Surface energy and mean nearest-neighbour distance in films with (101) faces

The surface energy and mean nearest-neighbour distance shown here were calculated for 11 films with (101) faces with LAMMPS at the EAM level.

```
crystal,crystal structure,film,surface energy (J/m²),mean nearest-neighbour distance (Å)
FeNi(101),P4/mmm,10.3 Å,1.5,2.49
CoMo2(101),I4/mcm,9.2 Å,2.3,2.50
Al2Cu(101),I4/mcm,3.7 Å,1.3,2.53
Al3Cu2(101),I4/mmm,10.9 Å,1.4,2.55
Ta2Co(101),I4/mcm,7.7 Å,2.3,2.56
CoPt(101),P4/mmm,6.5 Å,2.4,2.56
TiCu(101),P4/nmm,8.3 Å,1.6,2.60
Ta2Ni(101),I4/mcm,3.8 Å,2.3,2.61
Cu2Ag3(101),P4/nmm,8.4 Å,1.2,2.65
Ta3WMo2(101),P4/mmm,12.1 Å,2.6,2.75
AgAu(101),P4/mmm,9.4 Å,0.9,2.77
```

The table shows no clear relation between surface energy and mean nearest-neighbour distance. AgAu(101) and FeNi(101) mark the two ends of the range in mean nearest-neighbour distance, with 2.77 Å and 2.49 Å.